Computed band gaps of crystals that contain chlorine

Here are 8 crystals that contain chlorine with their band gaps. None of these numbers were measured. They come from r2SCAN calculations run in GPAW. Before these calculations, the structures had been relaxed with r2SCAN+rVV10. The mean atomic mass is simply worked out from the chemical formula, not from the calculations.

| crystal | structure | band gap (eV) | mean atomic mass (u) |
|---|---|---|---|
| FeCl2 | CdI2 type | 0.0 | 42.2 |
| BaPbPCl | Pmm2 | 0.0 | 102.7 |
| TlCl | Cmcm | 2.6 | 119.9 |
| CoCl2 | R-3m | 1.5 | 43.3 |
| BaPbAsCl | Pmm2 | 0.0 | 113.7 |
| InCl | Cmcm | 1.2 | 75.1 |
| MoCl6 | Im-3m | 1.5 | 44.1 |
| NiCl2 | R-3m | 2.2 | 43.2 |

Does the mean atomic mass follow the band gap here? Not in any clear way.